# Computed density and minimum optical phonon frequency of crystals that contain nitrogen

This entry collects density and minimum optical phonon frequency of 9 crystals that contain nitrogen, each obtained with PET-MAD-S 1.6 in UPET.

```
crystal,structure,density (g/cm³),min. optical phonon at Γ (cm⁻¹)
Al2GaPN2,Cm,3.8,174
Al2InN3,I-4m2,4.9,165
HfTiN2,P-3m1,10.0,78
CaSi6N8,Imm2,3.0,74
Sr6CSN2,P4/mmm,4.0,-114
NaN3,I4/mcm,1.3,-177
Sc2AlIn2N5,Imm2,6.1,-190
Ti2TaNbN4,P2/m,8.8,-227
YScBN3,C2/m,4.8,-833
```

The table gives no sign of a systematic relation between density and minimum optical phonon frequency. The minimum optical phonon frequency ranges from -833 cm⁻¹ for YScBN3 to 174 cm⁻¹ for Al2GaPN2. In the phonon frequencies listed here, a negative value stands for an imaginary frequency. Such a mode shows that the structure is unstable as given. Calculations of this kind do not show whether all of these crystals can be made. Some of them exist only on paper.